**Crystals of space group R3m that contain sulfur: volume per atom and density**

Using UPET 0.3.1 at the PET-OMat-S level, we obtained the volume per atom and density of 12 crystals of space group R3m that contain sulfur, as listed below.

```
crystal     volume per atom (Å³)  density (g/cm³)
B2CS                       9.080             3.00
MgZn3CdS5                 21.922             3.74
MgZn3SeS3                 21.767             3.77
ZnGaSbS                   25.385             4.72
Zn5Te2S3                  23.817             4.73
Cu5SeS4                   18.198             4.79
Zn2TeS                    24.798             4.86
Cd5Se2S3                  27.605             4.91
Cd5Te2S3                  30.010             5.05
Zn5Hg2TeS6                23.308             5.33
ZnHgSeS                   25.217             6.21
Hg5Te2S3                  30.868             7.29
```

A higher density is, for most entries, accompanied by a larger volume per atom. One departure from this trend involves Zn5Hg2TeS6 and ZnGaSbS: although the density of Zn5Hg2TeS6 is higher (5.33 g/cm³ versus 4.72 g/cm³), its volume per atom, 23.308 Å³, is smaller than that of ZnGaSbS, 25.385 Å³. Dividing the mean atomic mass by the volume per atom gives the density. When these are expressed in u and Å³, a factor of 1.6605 converts the result to g/cm³. At 30.868 Å³, the volume per atom of Hg5Te2S3 is the largest in the table. That of B2CS, 9.080 Å³, is the smallest.